The values of band gaps below were calculated, not measured. They cover 12 crystals that contain oxygen and were obtained with GLLB-SC in GPAW. Before these calculations, the structures had been relaxed with PBEsol. Unlike the other columns, the mean atomic mass follows from the formula and was not calculated.

| crystal | band gap (eV) | mean atomic mass (u) |
|---|---|---|
| Ba2CaWO6 (Fm-3m) | 5.15 | 59 |
| Hf3TiO8 (C222) | 5.52 | 59 |
| ZnCdW2O8 (P2) | 4.77 | 56 |
| BaSrZr2O6 (Fm-3m) | 6.32 | 50 |
| Sr2ZrSnO6 (I4/m) | 7.01 | 48 |
| ZrSn3O8 (I-42m) | 3.89 | 48 |
| Zn3CdO4 (P-43m) | 1.67 | 47 |
| Sr2TiSnO6 (Fm-3m) | 5.59 | 44 |
| ZrO2 (I4_1/amd) | 7.13 | 41 |
| GaPO4 (C222_1) | 8.00 | 27 |
| Al2O3 (C2/m) | 8.03 | 20 |
| AlPO4 (I-4) | 10.27 | 20 |

Where the mean atomic mass is higher, the band gap is usually smaller. The tendency does not hold for Hf3TiO8 and Zn3CdO4. Hf3TiO8 has a higher mean atomic mass (59 u vs. 47 u). Its band gap is nonetheless larger (5.52 eV vs. 1.67 eV). For the band gap, Zn3CdO4 marks the low end of the table and AlPO4 the high end.